The table below covers 10 crystals that contain aluminium. Its columns give the band gaps. None of these values was measured. They come from G0W0@HSE06 calculations in VASP 6.6.1. The geometry of each crystal was relaxed earlier, using r2SCAN. No calculation is behind the mean atomic mass. You can read it off the formula.

```
crystal,structure,band gap (eV),mean atomic mass (u)
AlGa3As3P,Pmm2,2.074,61.49
AlGa2As2P,Imm2,2.279,57.87
Al3As2P,I-4m2,2.403,43.63
ZnAlAsSe,R3m,2.901,61.56
Al3GaTe2S4,Cm,3.748,53.41
Sc2AlGaN4,I-4,4.219,30.33
Li3Al2GaO6,Cm,4.544,20.04
LiAlO2,R3m,5.176,16.48
GaAl3N4,P6_3mc,5.604,25.84
MgAl2O4,R3m,7.914,20.32
```

- The mean atomic mass and the band gap mostly move in opposite directions here. Where the mean atomic mass is higher, the band gap is usually smaller.
- ZnAlAsSe and AlGa2As2P break the pattern. ZnAlAsSe has the higher mean atomic mass, at 61.56 u against 57.87 u. Its band gap, 2.901 eV, is larger than the 2.279 eV of AlGa2As2P.
- Compare GaAl3N4 with Li3Al2GaO6 as well. For GaAl3N4, the mean atomic mass is higher: 25.84 u against 20.04 u. The band gap of GaAl3N4 is larger all the same, with 5.604 eV against 4.544 eV.
- The mean band gap is 2.414 eV for the 4 crystals that contain arsenic. It is 5.201 eV for all the others.

A calculated crystal is not always a real one. Calculations of this kind do not show whether all of these can be made, and some exist only on paper.